The maximum gap near the Fermi level and maximum atomic spin moment given below were computed for 9 point defects in crystals that contain oxygen at the PBE+D3(BJ) level, with CP2K used for all runs. Geometries were taken from a previous relaxation with r2SCAN.

| crystal | crystal structure | defect | max. gap near the Fermi level (eV) | max. spin moment of an atom (μB) |
|---|---|---|---|---|
| SiO2 | C2 | H interstitial, cell of 25 atoms | 5.314 | 0.974 |
| LuAl2GaO6 | R3 | Al vacancy (site 2 of 2), cell of 39 atoms | 3.691 | 0.469 |
| KNa2AsO4 | I-42m | Si-doped, cell of 32 atoms | 3.502 | 0.265 |
| ZnSiO3 | R32 | Zn vacancy, cell of 39 atoms | 3.246 | 0.264 |
| GeBi2O5 | Cmc2_1 | F interstitial, cell of 33 atoms | 2.244 | 0.296 |
| NaMgBO3 | C2/c | 16.7% Ge | 2.101 | 0.634 |
| SiGeN2O | P2_1 | 25% As | 1.719 | 0.925 |
| NaTlO2 | R-3m | Na vacancy, cell of 27 atoms | 0.761 | 0.104 |
| MgZnO2 | P3m1 | Cu-doped, cell of 48 atoms | 0.687 | 0.602 |

No consistent tendency linking maximum gap near the Fermi level to maximum atomic spin moment can be made out from these data. The largest maximum gap near the Fermi level in the table is found for the H interstitial in SiO2 (5.314 eV), and the smallest maximum gap near the Fermi level for Cu-doped MgZnO2 (0.687 eV).